Calculated shear modulus and volume per atom across crystals of space group Im-3m

Below are 14 crystals of space group Im-3m. For each one the table gives the shear modulus and volume per atom, as calculated with PBEsol in VASP 6.6.1.

| crystal | shear modulus (GPa) | volume per atom (Å³) |
|---|---|---|
| Al4Ni3Ru | 79.9 | 12.14 |
| Ga4Co3Ir | 66.4 | 12.19 |
| Zn3AlRh4 | 95.0 | 13.14 |
| Al4Rh3Ir | 104.0 | 13.19 |
| Al3GaIr4 | 99.0 | 13.47 |
| Al4NiPt3 | 43.9 | 13.78 |
| ScAl3Ir4 | 114.5 | 14.04 |
| ScTi3Ru4 | 105.3 | 14.51 |
| Sc4CuRu3 | 59.4 | 16.01 |
| Sc4Al3Ru | 58.9 | 18.02 |
| Sc4CuAg3 | 33.3 | 18.74 |
| Se3S | 11.8 | 20.38 |
| CsK3Au4 | 9.2 | 31.16 |
| Cs4I3Br | 8.1 | 44.28 |

The table spans volume per atom values from 12.14 Å³ for Al4Ni3Ru up to 44.28 Å³ for Cs4I3Br. A larger volume per atom mostly comes with a lower shear modulus in this table, though not in every case. Counterexample: ScAl3Ir4, volume per atom 14.04 Å³, shear modulus 114.5 GPa, against Al4Ni3Ru, volume per atom 12.14 Å³, shear modulus 79.9 GPa. The volume per atom is larger for ScAl3Ir4, the shear modulus higher. The same happens with ScTi3Ru4 and Ga4Co3Ir: ScTi3Ru4 has a larger volume per atom than Ga4Co3Ir (14.51 Å³ vs. 12.19 Å³) but a higher shear modulus (105.3 GPa vs. 66.4 GPa).